# Band gap and electron affinity computed for films with (100) faces

For 7 films with (100) faces, the table gives the band gap and electron affinity as calculated in GPAW at the PBE0@PBE level. Structure relaxation was done separately, with r2SCAN, before these runs.

\begin{tabular}{lrrrr}
\hline
crystal & crystal structure & film & band gap (eV) & electron affinity (eV) \\
\hline
GeO2(100) & rutile & 6.6 Å & 4.9 & 5.3 \\
GaB2As3(100) & Imm2 & 7.2 Å & 1.9 & 3.9 \\
Ga2SeS(100) & Pmn2\_1 & 9.3 Å & 2.5 & 3.5 \\
Al2GaInN4(100) & I-4 & 4.5 Å & 2.5 & 3.0 \\
InI(100) & Cmcm & 7.1 Å & 2.9 & 3.0 \\
BPS4(100) & I-4 & 5.3 Å & 4.1 & 2.7 \\
Si5Ge(100) & Imm2 & 3.9 Å, H-capped & 3.6 & 2.3 \\
\hline
\end{tabular}

No clear trend links the electron affinity to the band gap across these crystals. GeO2(100) has the largest electron affinity in the table, 5.3 eV, and Si5Ge(100) has the smallest electron affinity, 2.3 eV.